**Electron affinity, mean nearest-neighbour distance and surface energy for films with (11-20) faces that contain oxygen**

This table holds electron affinity, mean nearest-neighbour distance and surface energy of 10 films with (11-20) faces that contain oxygen, all worked out by calculation in VASP with PBEsol.

<table>
<tr><th>crystal</th><th>crystal structure</th><th>film</th><th>electron affinity (eV)</th><th>mean nearest-neighbour distance (Å)</th><th>surface energy (J/m²)</th></tr>
<tr><td>AlGaO3(11-20)</td><td>R3m</td><td>9.2 Å</td><td>4.56</td><td>1.84</td><td>1.54</td></tr>
<tr><td>ScZnAlO4(11-20)</td><td>R3m</td><td>4.9 Å</td><td>3.43</td><td>1.85</td><td>0.79</td></tr>
<tr><td>MgGeO3(11-20)</td><td>R-3</td><td>5.0 Å</td><td>4.21</td><td>1.86</td><td>1.35</td></tr>
<tr><td>AlInO3(11-20)</td><td>R3m</td><td>6.5 Å</td><td>4.87</td><td>1.88</td><td>1.36</td></tr>
<tr><td>MgO(11-20)</td><td>wurtzite</td><td>8.3 Å</td><td>2.58</td><td>1.93</td><td>1.47</td></tr>
<tr><td>LaGaO3(11-20)</td><td>R-3c</td><td>8.3 Å</td><td>3.50</td><td>2.02</td><td>1.08</td></tr>
<tr><td>ScInO3(11-20)</td><td>P6_3/mmc</td><td>6.9 Å</td><td>3.28</td><td>2.02</td><td>1.23</td></tr>
<tr><td>NaMoO2(11-20)</td><td>R-3m</td><td>5.7 Å</td><td>2.01</td><td>2.05</td><td>0.98</td></tr>
<tr><td>Y2O3(11-20)</td><td>P-3m1</td><td>3.6 Å</td><td>1.75</td><td>2.11</td><td>1.30</td></tr>
<tr><td>La2O3(11-20)</td><td>P-3m1</td><td>9.8 Å</td><td>1.17</td><td>2.32</td><td>1.10</td></tr>
</table>

At the top of the range in electron affinity stands AlInO3(11-20), with 4.87 eV. At the bottom stands La2O3(11-20), with 1.17 eV. Broadly, as the mean nearest-neighbour distance rises here, the electron affinity falls. AlInO3(11-20) goes against this. Its mean nearest-neighbour distance is larger than that of ScZnAlO4(11-20) (1.88 Å against 1.85 Å), yet its electron affinity is larger (4.87 eV against 3.43 eV). The 3 crystals that contain aluminium have a mean electron affinity of 4.29 eV. The others average 2.64 eV.